Here I collect 11 crystals of space group P4mm that contain oxygen and give their density, band gap and mean nearest-neighbour distance, each calculated with r2SCAN using GPAW 26.7.0.

| crystal | density (g/cm³) | band gap (eV) | mean nearest-neighbour distance (Å) |
|---|---|---|---|
| Ti2SnPbO6 | 6.4 | 1.14 | 1.96 |
| TiSnPb2O6 | 8.5 | 2.76 | 2.05 |
| BaTiO3 | 5.9 | 2.20 | 2.09 |
| NbSnPb2O6 | 8.3 | 0.00 | 2.08 |
| KSnO3 | 4.2 | 0.00 | 2.15 |
| HfSnPb2O6 | 9.6 | 2.85 | 2.14 |
| NaTiO3 | 3.0 | 0.00 | 1.96 |
| PbTiO3 | 7.6 | 2.11 | 1.99 |
| HfTiPb2O6 | 9.0 | 2.82 | 2.04 |
| BaTi2PbO6 | 7.0 | 2.10 | 2.06 |
| KTiO3 | 3.0 | 0.00 | 2.02 |

A larger band gap usually goes with a higher density here. Compare BaTiO3 with NbSnPb2O6. Although BaTiO3 has the larger band gap, 2.20 eV against 0.00 eV, its density of 5.9 g/cm³ is lower than that of NbSnPb2O6, 8.3 g/cm³. Averaged over the 7 crystals that contain lead, the band gap is 1.97 eV, compared with 0.55 eV for the remaining crystals.